A table of calculated work function, surface energy, density of states near the Fermi level and mean nearest-neighbour distance for films with (010) faces

The table lists the work function, surface energy, density of states near the Fermi level and mean nearest-neighbour distance of 20 films with (010) faces, calculated with PBEsol in the unnamed code.

| crystal | crystal structure | film | work function (eV) | surface energy (J/m²) | DOS within 0.2 eV of the Fermi level (states/eV per atom) | mean nearest-neighbour distance (Å) |
|---|---|---|---|---|---|---|
| Zr2Ti2VN5(010) | Imm2 | 4.4 Å | 2.701 | 1.4 | 0.61 | 2.09 |
| Sc6As2S(010) | C2/m | 3.7 Å | 2.853 | 1.4 | 1.38 | 2.58 |
| HfTi2CN2(010) | Imm2 | 8.7 Å | 3.069 | 1.6 | 0.30 | 2.08 |
| LaSi(010) | Pnma | 5.9 Å | 3.070 | 1.1 | 1.07 | 2.75 |
| ThReB4(010) | Cmmm | 9.5 Å | 3.164 | 2.6 | 0.45 | 2.01 |
| Nb4CN(010) | P2_1/m | 6.2 Å | 3.498 | 3.2 | 0.88 | 2.08 |
| TiNbCN(010) | C2/m | 7.7 Å | 3.605 | 3.2 | 0.47 | 2.07 |
| GaIn3Te4(010) | P-1 | 13.9 Å | 4.067 | 0.4 | 0.26 | 2.97 |
| Zr2SiC(010) | Pmc2_1 | 5.0 Å | 4.099 | 2.2 | 0.80 | 2.31 |
| In2Te(010) | C2/m | 10.9 Å | 4.180 | 0.3 | 0.35 | 2.98 |
| SiGe3SnPb2C(010) | Amm2 | 20.7 Å | 4.410 | 0.8 | 0.30 | 2.35 |
| TaWMoP3(010) | Amm2 | 4.9 Å | 4.606 | 2.6 | 0.57 | 2.44 |
| Mn2CoNiP2(010) | P2_1/m | 3.4 Å | 4.628 | 2.3 | 0.71 | 2.26 |
| Pt2SiGe(010) | P2_1/m | 3.6 Å | 4.836 | 1.1 | 0.63 | 2.42 |
| FeNiB2(010) | Amm2 | 4.3 Å | 4.857 | 3.4 | 0.75 | 1.92 |
| Co2Pd4Si3(010) | Amm2 | 20.6 Å | 4.872 | 2.2 | 0.62 | 2.33 |
| PtTeSe(010) | Cm | 7.8 Å | 4.924 | 0.9 | 0.56 | 2.51 |
| TaW6(010) | Fmmm | 6.7 Å | 4.946 | 3.5 | 0.86 | 2.69 |
| WP2(010) | Cmc2_1 | 5.6 Å | 5.056 | 1.7 | 0.80 | 2.30 |
| RuWO4(010) | Cmmm | 13.7 Å | 5.328 | 1.2 | 0.46 | 1.94 |

No clear relation between the work function and the surface energy was found in this table. Averaged over the 3 crystals that contain titanium, the work function was 3.125 eV. The remaining crystals averaged 4.317 eV.

Among these crystals, the work function was largest for RuWO4(010), with 5.328 eV, and smallest for Zr2Ti2VN5(010), with 2.701 eV. The surface energy of FeNiB2(010) (3.4 J/m²) and that of PtTeSe(010) (0.9 J/m²) differed clearly, although their work function was nearly the same, at 4.857 eV and 4.924 eV.